Listed here are 6 crystals of space group Cccm together with their lattice parameter b and mean nearest-neighbour distance, which were obtained from PBE calculations in GPAW.

| crystal | b (Å) | mean nearest-neighbour distance (Å) |
|---|---|---|
| Sc2GeTe4 | 11.73 | 2.9122 |
| ZrHfTi2N4 | 8.83 | 2.1858 |
| ScGeSbTe4 | 11.91 | 2.9640 |
| Al4CuAu | 8.83 | 2.6217 |
| ScInGeTe4 | 12.08 | 2.9514 |
| SrAl3Ga | 11.11 | 2.8066 |

Crystals with a larger mean nearest-neighbour distance tend to have a larger lattice parameter b as well. One deviation concerns ScGeSbTe4 and ScInGeTe4, where the mean nearest-neighbour distance is larger for ScGeSbTe4 (2.9640 Å, compared with 2.9514 Å for ScInGeTe4) but the lattice parameter b of ScGeSbTe4 (11.91 Å) is smaller than that of ScInGeTe4 (12.08 Å). Of all entries, ZrHfTi2N4 has the smallest mean nearest-neighbour distance at 2.1858 Å, whereas ScGeSbTe4 reaches 2.9640 Å, the largest mean nearest-neighbour distance listed.